Calculated change in volume per atom, distance to the site's neighbours and maximum gap near the Fermi level of point defects in crystals that contain tin

Table 1 lists the change in volume per atom, distance to the site's neighbours and maximum gap near the Fermi level of 17 point defects in crystals that contain tin, calculated at the HSE06 level with the unnamed plane-wave code.

| crystal | crystal structure | defect | change in volume (%) | mean distance to neighbours (Å) | max. gap near the Fermi level (eV) |
|---|---|---|---|---|---|
| Sn2Pb4Te5Se | P3m1 | Au-doped, cell of 36 atoms | −0.9 | 3.1204 | 0.6 |
| Cu2ZnSnSe4 | I-42m | Bi-doped, cell of 40 atoms | 4.4 | 2.8111 | 0.5 |
| ZnCuAgSnTe4 | I-4 | Ti-doped, cell of 32 atoms | −1.0 | 2.6303 | 0.8 |
| Zn2GeSnAs4 | I-4 | In-doped, cell of 40 atoms | −0.1 | 2.6139 | 0.8 |
| CaSnO3 | R-3 | Se-doped, cell of 40 atoms | 3.6 | 2.5927 | 3.7 |
| CdSnO3 | Pnma | 4.17% Se | 3.9 | 2.4529 | 1.7 |
| SnS2 | Fd-3m | Ge-doped, cell of 48 atoms | −1.1 | 2.4302 | 2.0 |
| ZnSnP2 | I-42d | Mo-doped, cell of 40 atoms | −0.9 | 2.3762 | 1.4 |
| CdSnP2 | I-42d | Ge-doped, cell of 40 atoms | −1.2 | 2.3558 | 1.2 |
| ZnAg2SnS4 | I-42m | Ge-doped, cell of 32 atoms | −1.6 | 2.2482 | 1.5 |
| BaAu2SnS4 | C222_1 | V-doped, cell of 32 atoms | −0.8 | 2.2393 | 1.5 |
| SnS | Pnma | Be-doped, cell of 32 atoms | 0.0 | 2.0325 | 1.4 |
| SnO2 | rutile | 12.5% Pd | −1.7 | 2.0007 | 2.8 |
| Ca2SnO4 | Pbam | V-doped, cell of 28 atoms | −2.2 | 1.9920 | 3.7 |
| Cd2SnO4 | Pbam | Ge-doped, cell of 28 atoms | −2.4 | 1.9454 | 2.1 |
| SrSnO3 | Imma | Ge-doped, cell of 30 atoms | −2.7 | 1.9297 | 3.3 |
| CdSiSnO5 | C2/c | Ga-doped, cell of 32 atoms | 1.8 | 1.8293 | 2.4 |

Averaged over the 7 crystals that contain oxygen, the maximum gap near the Fermi level is 2.8 eV. The remaining ones average 1.2 eV. There is a clear tendency for the distance to the site's neighbours to be smaller in crystals whose maximum gap near the Fermi level is larger. For Se-doped CaSnO3 and Be-doped SnS, the trend does not hold: the maximum gap near the Fermi level is 3.7 eV for Se-doped CaSnO3 and 1.4 eV for Be-doped SnS, whereas the distance to the site's neighbours is 2.5927 Å and 2.0325 Å, respectively, so the distance to the site's neighbours of Se-doped CaSnO3 is larger.